**Table of gap between filled and empty levels, distance to the site's neighbours and change in volume per atom for nitrogen-doped crystals that contain oxygen**

This table contains calculated gap between filled and empty levels, distance to the site's neighbours and change in volume per atom for 10 nitrogen-doped crystals that contain oxygen. Method: PBEsol. Program: VASP.

| crystal | crystal structure | defect | gap between filled and empty levels (eV) | mean distance to neighbours (Å) | change in volume (%) |
|---|---|---|---|---|---|
| Rb3NbO8 | I-42m | N-doped, cell of 24 atoms | 1.331 | 1.366 | 1.08 |
| GeSn3O8 | Immm | N-doped, cell of 24 atoms | 0.609 | 2.062 | 0.81 |
| Si3GeO8 | Cmmm | N-doped, cell of 24 atoms | 0.399 | 1.841 | 0.81 |
| Zr2HfTiO8 | Cmmm | N-doped, cell of 24 atoms | 0.370 | 2.108 | 0.84 |
| Ti3SiO8 | P-4m2 | N-doped, cell of 24 atoms | 0.345 | 1.874 | 0.83 |
| Al2CO | P-6m2 | N-doped, cell of 32 atoms | 0.000 | 2.030 | 0.24 |
| SrLi2Nb2O7 | Cmcm | N-doped, cell of 24 atoms | 0.000 | 2.116 | 0.81 |
| ScAlCO | R-3m | N-doped, cell of 32 atoms | 0.000 | 1.978 | −0.81 |
| MgZnCdO3 | Cm | N-doped, cell of 24 atoms | 0.000 | 2.111 | 0.56 |
| W3MoO12 | P4 | N-doped, cell of 32 atoms | 0.000 | 1.808 | 0.62 |

Where the gap between filled and empty levels is larger, the change in volume per atom is mostly larger as well. Against the trend, N-doped GeSn3O8, although its gap between filled and empty levels (0.609 eV) is larger than that of N-doped Zr2HfTiO8 (0.370 eV), has a change in volume per atom of 0.81 %, which is smaller than the 0.84 % of N-doped Zr2HfTiO8. The comparison of N-doped Si3GeO8 with N-doped Ti3SiO8 is also not in line with the tendency: N-doped Si3GeO8 has the larger gap between filled and empty levels of the two (0.399 eV for N-doped Si3GeO8, 0.345 eV for N-doped Ti3SiO8), and nevertheless its change in volume per atom is smaller (0.81 % for N-doped Si3GeO8, 0.83 % for N-doped Ti3SiO8).